Computed elastic constant C44 and shear modulus of selected crystals of space group P-4m2

For each of 12 crystals of space group P-4m2, the table records the elastic constant C44 and shear modulus as calculated with PET-OMat-S in UPET.

```
crystal,C44 (GPa),shear modulus (GPa)
InBN2,111.1,105.08
B2SbP,120.5,100.75
V3C2F,70.7,89.80
Nb6AlPt,52.4,65.12
AlFeCo3Pd3,85.4,48.37
Al2Ga3InP6,57.4,44.95
Al3CuAs2Se2,44.2,34.04
TiAl2GaAs4,21.1,22.34
In2SbAs,28.1,20.96
Li2VS2,13.7,15.26
LuMgGa3In3,7.1,13.30
MnHgTe2,16.8,11.82
```

As a rule, though not without exceptions, the crystals whose elastic constant C44 is higher also have the higher shear modulus. Compared with InBN2, B2SbP has the higher elastic constant C44 (120.5 GPa against 111.1 GPa) and yet the lower shear modulus (100.75 GPa against 105.08 GPa). Of the crystals listed, InBN2 has the highest shear modulus, at 105.08 GPa, and MnHgTe2 the lowest, at 11.82 GPa.